Calculated volume per atom and density of crystals that contain phosphorus

This table holds calculated values of the volume per atom and density for 11 crystals that contain phosphorus, obtained with GFN1-xTB in tblite. The column for mean atomic mass comes from the formula alone and not from the calculations.

```
crystal,structure,mean atomic mass (u),volume per atom (Å³),density (g/cm³)
Ga4As3P,R3m,66.83,23.6,4.703
AlGa2In2AsP4,Cm,59.49,23.5,4.210
Ga3In2P5,I-4m2,59.37,23.7,4.164
AlGa2InAsP3,Pm,56.14,23.0,4.048
AlGaInP3,P1,50.74,23.1,3.644
AlGaInP3,Cc,50.74,23.1,3.653
Al3GaIn2P6,P3m1,47.18,23.1,3.389
AuB3P3,Pm,46.05,17.2,4.451
Al2InP3,R3,43.62,23.1,3.142
Al5SbP4,I-4,38.06,21.9,2.891
GaB4P5,Cm,26.78,13.8,3.212
```

Crystals with a higher mean atomic mass tend to have a larger volume per atom as well, though the relation is not strict. AlGa2InAsP3 and Al3GaIn2P6 go against this tendency: AlGa2InAsP3 has the higher mean atomic mass (56.14 u against 47.18 u), yet its volume per atom is smaller (23.0 Å³ against 23.1 Å³). For the crystals that contain indium, 7 in number, the mean volume per atom is 23.2 Å³, while the remaining crystals average 19.1 Å³.